Results for sheets that contain sulfur: layer spacing and interlayer binding energy

The following table contains 13 sheets that contain sulfur. For each, the layer spacing and interlayer binding energy were computed with PET-OMat-S+D3(BJ) in UPET.

| crystal | form | layer spacing (Å) | binding energy of the two layers (J/m²) |
|---|---|---|---|
| WSeS | parallel, S over a hollow | 6.291 | 0.5316 |
| PtS2 | turned 180°, S over a deeper S | 5.082 | 0.4674 |
| ZrS2 | parallel, S over Zr | 5.855 | 0.3517 |
| MoS2 | parallel, S over S | 6.583 | 0.3504 |
| Bi2Se2S | parallel, Se over S | 9.462 | 0.3296 |
| SnSeS | parallel, Se over Sn | 5.988 | 0.3245 |
| SiS2 | parallel, S over a deeper S | 5.818 | 0.3115 |
| GaInSeS | parallel, Se over In | 8.026 | 0.2940 |
| GaInS2 | turned 180°, S over In | 7.918 | 0.2919 |
| HfSeS | turned 180°, Se over S | 6.542 | 0.2463 |
| Ga2SeS | parallel, S over Se | 8.418 | 0.1924 |
| In2SeS | parallel, Se over S | 8.914 | 0.1826 |
| Bi2S3 | parallel, S over S | 10.128 | 0.1771 |

No crystal in the table exceeds the interlayer binding energy of WSeS, which is 0.5316 J/m², and none falls below that of Bi2S3, which is 0.1771 J/m². A larger layer spacing mostly goes together with a lower interlayer binding energy in this table. Not every pair follows the trend, however. Bi2Se2S has a larger layer spacing than HfSeS, with 9.462 Å compared with 6.542 Å, but its interlayer binding energy of 0.3296 J/m² is higher than the 0.2463 J/m² of HfSeS.